### Table of mean nearest-neighbour distance and formation energy for crystals of three elements

This file holds mean nearest-neighbour distance and formation energy for 14 crystals of three elements. The values come from MACE-MPA-0 calculations run in MACE. The mean atomic mass is given by the formula of each crystal. It is not a result of the calculations.

\begin{tabular}{lrrrr}
\hline
crystal & structure & mean nearest-neighbour distance (Å) & formation energy (eV/atom) & mean atomic mass (u) \\
\hline
CaSO4 & Cmcm & 1.627 & -2.38 & 22.69 \\
MgSnO2 & P3m1 & 2.091 & -1.90 & 43.75 \\
HfNb2O6 & I4/mmm & 2.184 & -2.84 & 51.14 \\
GeSnN2 & R-3m & 2.320 & 0.50 & 54.84 \\
CaGa3Si & I4mm & 2.702 & -0.28 & 55.47 \\
CdSnO3 & R3m & 2.172 & -1.36 & 55.82 \\
GdYO3 & P3m1 & 2.305 & -3.62 & 58.83 \\
Ta2NbC3 & P-3m1 & 2.233 & -0.61 & 81.81 \\
TiMnSb2 & P-3m1 & 2.739 & -0.26 & 86.58 \\
NiReGe & half-Heusler & 2.444 & 0.45 & 105.84 \\
Rb2SnI6 & P2\_1/c & 3.109 & -1.04 & 116.78 \\
LiAuTe4 & P2/c & 2.735 & -0.29 & 119.05 \\
TaTl3Se4 & I-43m & 2.729 & -0.61 & 138.75 \\
HgCdTe2 & Cm & 2.877 & -0.34 & 142.05 \\
\hline
\end{tabular}

Rb2SnI6 has the largest mean nearest-neighbour distance in the table, 3.109 Å. CaSO4 has the smallest mean nearest-neighbour distance, 1.627 Å. The table shows a trend. Where the mean nearest-neighbour distance is larger, the mean atomic mass is mostly higher. CaGa3Si is an exception. Its mean nearest-neighbour distance is larger than that of Ta2NbC3 (2.702 Å against 2.233 Å). Yet its mean atomic mass is lower: 55.47 u against 81.81 u. Likewise, GeSnN2 has a larger mean nearest-neighbour distance than CdSnO3, 2.320 Å against 2.172 Å, but a lower mean atomic mass, 54.84 u against 55.82 u. The mean nearest-neighbour distance is almost equal for TiMnSb2 and TaTl3Se4, at 2.739 Å and 2.729 Å. The mean atomic mass is not: 86.58 u for TiMnSb2, 138.75 u for TaTl3Se4.